Table of computed birefringence and static permittivity for crystals of three elements

For 10 crystals of three elements, the table reports the birefringence and static permittivity. All entries come from PBEsol calculations that we run in VASP.

```
crystal  structure  birefringence, extraordinary less ordinary index  static relative permittivity
MgCdF4      P4/mmm                                              0.01                            10
Li4SeS      P4/mmm                                              0.00                             8
LuBO3         R-3c                                             −0.09                            13
ZnGa2S4      P-42m                                             −0.02                            10
RbLuO2        R-3m                                             −0.11                            16
K2PdH4      I4/mmm                                             −0.06                             6
SrCaF4        R-3m                                              0.00                             8
Zn2BeS3       P3m1                                              0.02                             9
LaTlS2        R-3m                                              0.01                            23
ZrHf3O8      P-43m                                              0.00                            33
```

The entries do not reveal a consistent dependence of the static permittivity on the birefringence. The highest static permittivity belongs to ZrHf3O8 (33) and the lowest static permittivity to K2PdH4 (6). For the 3 entries that contain oxygen, the average static permittivity comes to 21, while the remaining entries average 11.